The table lists the longitudinal speed of sound and Debye temperature of 12 crystals of space group P4/mmm, all calculated with r2SCAN in the unnamed code.

```
crystal      longitudinal speed of sound (km/s)  elastic Debye temperature (K)
Li2MgHg                                     3.3                         237.84
Zr2TiNbN4                                   8.4                         712.60
Ta3Nb                                       4.3                         255.26
CdCo2Si                                     5.8                         461.03
In2Ru                                       4.8                         318.02
TiTaCN                                      7.6                         680.02
Al4Ni3Ru                                    7.0                         569.65
NbAlCo2                                     6.6                         515.95
AcLa                                        2.3                         122.45
AlRu2Ge                                     6.4                         495.57
Al6Ni3PtRu2                                 6.4                         497.10
FeNiPd2                                     5.4                         392.00
```

The longitudinal speed of sound is highest for Zr2TiNbN4 at 8.4 km/s and lowest for AcLa at 2.3 km/s. Crystals with a higher Debye temperature mostly have a higher longitudinal speed of sound as well.